**Calculated maximum atomic spin moment and volume per atom, crystals that contain potassium**

For 10 crystals that contain potassium, the maximum atomic spin moment and volume per atom were calculated with PBEsol using GPAW. The results are tabulated below.

| crystal | max. spin moment of an atom (μB) | volume per atom (Å³) |
|---|---|---|
| RbKCu2Br3Cl3 (Cm) | 0.37 | 25.656 |
| K2NiO2 (I4/mmm) | 1.26 | 19.300 |
| K4Mg3NiF12 (Im-3m) | 1.71 | 12.731 |
| KCrSbAsS7 (P1) | 2.48 | 24.660 |
| KCoF3 (P4/mmm) | 2.58 | 13.086 |
| K4CrCuS4 (I222) | 2.59 | 24.922 |
| KFeTe2 (C2/c) | 2.64 | 30.599 |
| KNa2CoF6 (Fm-3m) | 3.11 | 16.106 |
| KNaFeF4 (I4mm) | 3.46 | 14.777 |
| KFeF3 (cubic perovskite) | 3.55 | 13.712 |

The maximum atomic spin moment was largest for KFeF3 (3.55 μB) and smallest for RbKCu2Br3Cl3 (0.37 μB). The maximum atomic spin moment and the volume per atom did not follow each other in any clear way here. Averaged over the 3 crystals that contain iron, the maximum atomic spin moment was 3.22 μB, against 2.01 μB for the rest. Similar maximum atomic spin moment did not mean similar volume per atom here. For KCoF3 and K4CrCuS4 the maximum atomic spin moment was 2.58 μB and 2.59 μB, while the volume per atom was 13.086 Å³ and 24.922 Å³.